### Computed elastic constant C12, elastic constant C33 and heat capacity at 300 K for crystals of space group R-3m

Calculated values of elastic constant C12, elastic constant C33 and heat capacity at 300 K for 12 crystals of space group R-3m are collected in the table. The calculations used PET-OMAD-S in UPET. The mean atomic mass needs no calculation of the crystal, since the formula fixes it.

| crystal | C12 (GPa) | C33 (GPa) | isobaric heat capacity at 300 K (J/(K·mol of atoms)) | mean atomic mass (u) |
|---|---|---|---|---|
| NaCoO2 | 95.73 | 213.36 | 19 | 28 |
| KYTe2 | 15.05 | 45.97 | 25 | 96 |
| RbScS2 | 26.32 | 103.44 | 24 | 49 |
| AlCuO2 | 80.34 | 570.76 | 18 | 31 |
| CdPb3Te4 | 32.27 | 56.01 | 26 | 156 |
| NaBiSe2 | 20.35 | 52.53 | 25 | 97 |
| ScAlIn2N4 | 137.62 | 404.07 | 20 | 45 |
| KLaO2 | 48.02 | 284.40 | 23 | 53 |
| Sr2HN | 25.70 | 112.71 | 21 | 48 |
| K3Cu3P2 | 13.58 | 53.91 | 25 | 46 |
| Ca2NCl | 34.26 | 104.62 | 23 | 32 |
| Ba2SbCl | 21.52 | 24.74 | 26 | 108 |

In most cases, the elastic constant C33 is lower where the heat capacity at 300 K is higher. CdPb3Te4 runs against this: its heat capacity at 300 K is higher than that of KYTe2 (26 J/(K·mol of atoms) against 25 J/(K·mol of atoms)), yet its elastic constant C33, 56.01 GPa, is higher than the 45.97 GPa of KYTe2. Looking at the elastic constant C33 alone, the range runs from 24.74 GPa for Ba2SbCl to 570.76 GPa for AlCuO2. A mean elastic constant C33 of 356.17 GPa belongs to the 3 crystals that contain oxygen. For the remaining crystals it is 106.44 GPa.